The table below gives the shear modulus and elastic constant C11 of 8 crystals of three elements, all calculated with MACE-MPA-0 in MACE.

```json
[
  {"crystal": "Ca4SnAs", "structure": "I4mm", "shear modulus (GPa)": 22, "C11 (GPa)": 49.69},
  {"crystal": "MgSeO", "structure": "R3m", "shear modulus (GPa)": 20, "C11 (GPa)": 137.59},
  {"crystal": "SmZnSi", "structure": "P4/nmm", "shear modulus (GPa)": 45, "C11 (GPa)": 127.10},
  {"crystal": "Ti4NbRu5", "structure": "P4/m", "shear modulus (GPa)": 82, "C11 (GPa)": 333.86},
  {"crystal": "Co3PtRh", "structure": "R3m", "shear modulus (GPa)": 95, "C11 (GPa)": 395.82},
  {"crystal": "Ga2CO", "structure": "R3m", "shear modulus (GPa)": 56, "C11 (GPa)": 208.61},
  {"crystal": "La2Al8Ru", "structure": "P4/mmm", "shear modulus (GPa)": 59, "C11 (GPa)": 161.97},
  {"crystal": "ZnAlPt6", "structure": "P4/mmm", "shear modulus (GPa)": 73, "C11 (GPa)": 331.50}
]
```

In this table the highest shear modulus belongs to Co3PtRh (95 GPa) and the lowest to MgSeO (20 GPa). A higher elastic constant C11 generally goes with a higher shear modulus in this table, with some exceptions. The tendency does not hold for MgSeO and Ca4SnAs. With an elastic constant C11 of 137.59 GPa, MgSeO exceeds Ca4SnAs (49.69 GPa), while its shear modulus of 20 GPa is lower than the 22 GPa of Ca4SnAs.